Calculated values of formation energy, electron mean free path at 300 K, basal-plane product of resistivity and mean free path and basal-plane phonon-limited resistivity at 300 K for crystals that contain niobium

For 10 crystals that contain niobium, I calculated the formation energy, electron mean free path at 300 K, basal-plane product of resistivity and mean free path and basal-plane phonon-limited resistivity at 300 K with PBEsol as implemented in the unnamed code. The results are collected in the following table.

| crystal | structure | formation energy (eV/atom) | electron mean free path at 300 K (nm) | basal-plane product of resistivity and mean free path (×10⁻¹⁶ Ω m²) | basal-plane phonon-limited resistivity at 300 K (μΩ cm) |
|---|---|---|---|---|---|
| TaNbN | P3m1 | −0.95 | 7.6 | 10.7 | 15 |
| NbCo2Rh | P4/mmm | −0.30 | 10.1 | 9.3 | 11 |
| TaNbVC2 | R3m | −0.57 | 8.2 | 13.1 | 18 |
| NbMo | P4/mmm | −0.07 | 13.0 | 6.7 | 6 |
| Ta2NbN3 | P-62m | −1.34 | 28.4 | 32.7 | 13 |
| ScNbC2 | R-3m | −0.69 | 14.4 | 26.2 | 20 |
| Nb3Cu2 | I4/mmm | 0.03 | 6.2 | 8.7 | 18 |
| Nb2MoN3 | P-6m2 | −1.04 | 4.2 | 11.0 | 39 |
| Nb2Mo3 | R-3m | −0.11 | 15.6 | 7.1 | 5 |
| Ta2Nb | CdI2 type | 0.00 | 3.2 | 5.5 | 19 |

Looking at the formation energies and basal-plane products of resistivity and mean free path together, a higher formation energy is mostly accompanied by a smaller basal-plane product of resistivity and mean free path. For TaNbVC2 and TaNbN, the trend is reversed: TaNbVC2 has the higher formation energy of the two (−0.57 eV/atom and −0.95 eV/atom), but the basal-plane product of resistivity and mean free path of TaNbVC2 (13.1 ×10⁻¹⁶ Ω m²) is larger than that of TaNbN (10.7 ×10⁻¹⁶ Ω m²). A similar departure occurs for ScNbC2 relative to Nb2MoN3: the formation energy is higher for ScNbC2 (−0.69 eV/atom versus −1.04 eV/atom), but the basal-plane product of resistivity and mean free path is larger for ScNbC2 (26.2 ×10⁻¹⁶ Ω m² versus 11.0 ×10⁻¹⁶ Ω m²). I obtain the largest basal-plane product of resistivity and mean free path for Ta2NbN3, with 32.7 ×10⁻¹⁶ Ω m², and the smallest for Ta2Nb, with 5.5 ×10⁻¹⁶ Ω m².